# Chlorine-doped crystals that contain sulfur, calculated substitution energy, distance to the site's neighbours and change in volume per atom

This table holds calculated values of the substitution energy, distance to the site's neighbours and change in volume per atom for 14 chlorine-doped crystals that contain sulfur. All calculations used PET-OMAD-S and were run in UPET.

```
crystal       crystal structure                                                                defect  substitution energy (eV)  mean distance to neighbours (Å)  change in volume (%)
Pb2SeS                   P4/mmm  Cl-doped, +0.75% biaxial strain in the (001) plane, cell of 32 atoms                     −0.42                             3.10                   0.3
Sn4Pb2Se3S3                  Pm                                            Cl-doped, cell of 24 atoms                     −0.37                             3.07                   0.8
Ag2HgSnSe2S2                 C2                                            Cl-doped, cell of 32 atoms                     −0.27                             2.98                   1.3
Cd4Te3S                    Pmm2                                            Cl-doped, cell of 32 atoms                     −0.04                             2.91                   1.9
Cd2SeS                   P4/mmm                                            Cl-doped, cell of 32 atoms                     −0.82                             2.90                   0.8
CdS                 zinc blende                                            Cl-doped, cell of 32 atoms                      0.00                             2.75                   1.2
ZnCdSeS                    P3m1                                            Cl-doped, cell of 36 atoms                     −0.27                             2.65                  −0.2
Zn5CdS6                    P3m1                                            Cl-doped, cell of 36 atoms                      0.77                             2.64                   1.5
Zn2SeS                    P-4m2                                            Cl-doped, cell of 32 atoms                      0.64                             2.58                   1.5
ZnS                      P6_3mc                                            Cl-doped, cell of 36 atoms                      0.86                             2.55                   1.2
Rh3Pb2S2                   R-3m                                            Cl-doped, cell of 28 atoms                      0.45                             2.44                   0.9
V5S4                       I4/m                                            Cl-doped, cell of 27 atoms                      1.62                             2.42                   0.2
Cu2S                   I4_1/amd  Cl-doped, +0.75% biaxial strain in the (001) plane, cell of 24 atoms                      0.90                             2.36                   1.1
CuS2                       Pa-3                                            Cl-doped, cell of 24 atoms                      0.51                             2.12                   0.8
```

Of all entries, Cl-doped Cd4Te3S has the largest change in volume per atom (1.9 %), while Cl-doped ZnCdSeS has the smallest (−0.2 %). We see no clear connection between the substitution energy and the change in volume per atom among these crystals.

The defects are neutral, and their energies are for atoms exchanged with the pure elements.